The table below lists the volume per atom and density of states near the Fermi level of 13 crystals of four elements, as calculated with PBE in VASP.

```
crystal,volume per atom (Å³),DOS within 0.2 eV of the Fermi level (states/eV per atom)
SrAlCdSi2 (P3m1),24.31,0.41
GaIn3Ag3Sb (Pm),23.64,0.37
Sr2ZrP4C (C2/m),22.20,0.29
NdNiAuSi3 (P-6m2),16.95,0.97
CoPdSeO (R3m),14.49,0.69
MnFe3Pd2Pt2 (P4mm),14.17,0.69
Mn2CdFe4Ge (R-3m),12.69,1.41
MnCo2RuGe2 (P-3m1),12.66,0.44
NaRu2BiO6 (Cmm2),12.48,0.52
TaW2MoC4 (Pmm2),10.77,0.37
Ti2Nb2MoC5 (R-3m),10.67,0.34
LiMnC2O6 (R32),10.14,0.48
HfV2CN2 (P3m1),9.93,0.63
```

For this set of crystals, knowing the volume per atom gives little indication of the density of states near the Fermi level. The density of states near the Fermi level ranges from 0.29 states/eV per atom for Sr2ZrP4C to 1.41 states/eV per atom for Mn2CdFe4Ge. The volume per atom hardly distinguishes Mn2CdFe4Ge (12.69 Å³) from MnCo2RuGe2 (12.66 Å³), whereas the density of states near the Fermi level does, being 1.41 states/eV per atom for the former and 0.44 states/eV per atom for the latter. The volumes obtained with PBE typically exceed measured ones by a small amount. The densities are correspondingly slightly too low.